Calculated maximum gap near the Fermi level and maximum shift of a host atom of point defects in crystals that contain platinum

This table contains 8 point defects in crystals that contain platinum. Their maximum gap near the Fermi level and maximum shift of a host atom were computed in VASP with PBEsol.

| crystal | crystal structure | defect | max. gap near the Fermi level (eV) | max. shift of a host atom (Å) |
|---|---|---|---|---|
| NiPtF6 | R-3 | Cu interstitial, cell of 33 atoms | 0.266 | 0.15 |
| PtS | P4_2/mmc | Pt interstitial, +1.5% biaxial strain in the (001) plane, cell of 33 atoms | 0.306 | 1.21 |
| TiPtSn | half-Heusler | Pt-on-Sn antisite, cell of 24 atoms | 0.319 | 0.04 |
| Pt2SnSe3S3 | – | S vacancy (site 3 of 3), sheet, cell of 26 atoms | 0.459 | 0.16 |
| ScPtSb | half-Heusler | Sc-on-Sb antisite, cell of 24 atoms | 0.596 | 0.06 |
| Cs2PtC2 | P-3m1 | Cs vacancy, cell of 29 atoms | 1.319 | 0.36 |
| PtSe2 | – | Pt-on-Se antisite, sheet, cell of 36 atoms | 1.392 | 0.04 |
| K2PtCl4 | P4/mmm | Pt vacancy, cell of 27 atoms | 1.956 | 0.33 |

The values show no evident connection between the maximum shift of a host atom and the maximum gap near the Fermi level.